### Calculated energy above the bulk and mean nearest-neighbour distance of sheets that contain indium

This table gives the energy above the bulk and mean nearest-neighbour distance for 15 sheets that contain indium. The values come from calculations with PET-MAD-S 1.6+D3(BJ), done in UPET.

\begin{tabular}{lrrr}
\hline
crystal & form & energy above the bulk (J/m²) & mean nearest-neighbour distance (Å) \\
\hline
In2TeSe & single layer & 0.3 & 2.7106 \\
InTe & single layer & 0.3 & 2.8137 \\
GaInO2 & single layer & 0.6 & 2.0228 \\
InSe & 4 layers & 0.4 & 2.6664 \\
ScInSe3 & single layer & 0.4 & 2.5770 \\
In2BiSbTe6 & single layer & 0.4 & 2.9585 \\
InS & 3 layers & 0.3 & 2.5221 \\
AlGa2InS6 & single layer & 0.5 & 2.2944 \\
GaInTeSe & single layer & 0.3 & 2.6082 \\
GaIn2Se3 & 2 layers & 0.3 & 2.5166 \\
In2BrClO2 & 2 layers & 0.2 & 2.2881 \\
InBiSe3 & single layer & 0.4 & 2.7869 \\
In2Se3 & single layer & 0.2 & 2.5936 \\
ZnIn2S4 & 2 layers & 0.6 & 2.4185 \\
AlInCdS4 & single layer & 0.3 & 2.3673 \\
\hline
\end{tabular}

No clear link between the energy above the bulk and the mean nearest-neighbour distance can be seen here. The mean nearest-neighbour distance ranges from 2.0228 Å for GaInO2 to 2.9585 Å for In2BiSbTe6.